I calculated the surface energy, work function and mean nearest-neighbour distance of 7 films with (10-10) faces that contain nitrogen with PBE, running CP2K 2026.2, and set out the values in the table below.

```
crystal        crystal structure    film  surface energy (J/m²)  work function (eV)  mean nearest-neighbour distance (Å)
WN(10-10)               wurtzite   7.5 Å                   1.35               4.425                                1.977
TaN(10-10)                 P-62m  12.1 Å                   2.76               4.418                                2.082
TiWN2(10-10)               P-3m1   7.3 Å                   2.12               4.330                                2.083
TiMoN2(10-10)              P-3m1   4.9 Å                   1.81               4.294                                2.051
HfN(10-10)             NiAs type  10.9 Å                   2.12               3.722                                2.221
YSc2N3(10-10)              P-3m1  11.3 Å                   2.86               3.612                                2.150
NbN(10-10)             NiAs type  12.8 Å                   2.28               3.411                                2.186
```

- The largest mean nearest-neighbour distance in the table belongs to HfN(10-10) and the smallest to WN(10-10).
- By and large, work function and mean nearest-neighbour distance run against each other in this table.
- I note an exception in TaN(10-10) and TiMoN2(10-10). Although TaN(10-10) has a larger work function (4.418 eV) than TiMoN2(10-10) (4.294 eV), its mean nearest-neighbour distance of 2.082 Å is larger than the 2.051 Å found for TiMoN2(10-10).